# Table of minimum direct gaps: crystals of three elements

Using PySCF 2.15.1 at the PBEsol0 level, I obtained the minimum direct gaps of 13 crystals of three elements, as listed below. The geometries come from a prior relaxation with PBEsol. I did not calculate the mean atomic mass. It is fixed by the chemical formula alone.

```
crystal,mean atomic mass (u),minimum direct gap (eV)
TiSiO4 (F-43m),23,6.777
KLiTe (P6_3/mmc),58,3.490
ZrPtSi (half-Heusler),105,3.328
CdPbS2 (P3m1),96,3.079
GaAlP2 (P3m1),40,3.026
VFeSb (half-Heusler),76,2.813
CdPbSe2 (P3m1),119,2.808
CdPbTe2 (P3m1),144,2.534
Zn4Te3Se (P-4m2),90,2.508
K2AgP (Cmcm),54,2.448
CaZn2P2 (P-3m1),47,2.393
Zn2TeS (P3m1),73,1.554
In4SbAs3 (P3m1),101,0.728
```

Knowing the minimum direct gap of a crystal in this table tells me little about its mean atomic mass. Down the group, the minimum direct gap drops at every step: CdPbS2 3.079 eV, CdPbSe2 2.808 eV, CdPbTe2 2.534 eV.